# Band gap and electron affinity of films with (110) faces

With r2SCAN in GPAW, the band gap and electron affinity were calculated for 11 films with (110) faces. The results are listed in the table. Before these calculations, the structures had been relaxed with PBE.

| crystal | crystal structure | film | band gap (eV) | electron affinity (eV) |
|---|---|---|---|---|
| CsI(110) | CsCl type | 13.2 Å | 4.069 | 1.1 |
| GaCuTe2(110) | I-42d | 4.3 Å | 1.399 | 3.8 |
| InCuTe2(110) | I-42d | 4.5 Å | 1.124 | 3.8 |
| InAs(110) | zinc blende | 8.7 Å | 1.071 | 4.1 |
| SiGeSn2(110) | C2/m | 12.2 Å, H-capped | 1.065 | 3.8 |
| Ga5Sb2As3(110) | – | 10 Å, Sb at the surface | 0.641 | 4.1 |
| Si(110) | Ia-3 | 7.1 Å, H-capped | 1.326 | 3.5 |
| AlAs(110) | zinc blende | 4.1 Å | 2.281 | 3.6 |
| InP(110) | – | 8 Å, P at the surface | 1.520 | 3.9 |
| GaAs(110) | zinc blende | 6.1 Å | 0.604 | 4.7 |
| GaP(110) | zinc blende | 5.8 Å | 0.753 | 4.9 |

At the top of the range in electron affinity stands GaP(110), with 4.9 eV. At the bottom stands CsI(110), with 1.1 eV. On the whole, the electron affinity is smaller in crystals whose band gap is larger. The trend is not without exceptions. Against this tendency, the electron affinity of InP(110) (3.9 eV) is larger than that of InCuTe2(110) (3.8 eV), although InP(110) has a larger band gap (1.520 eV against 1.124 eV). Averaged over the 4 crystals that contain gallium, the electron affinity is 4.4 eV. Averaged over the others, it is 3.4 eV.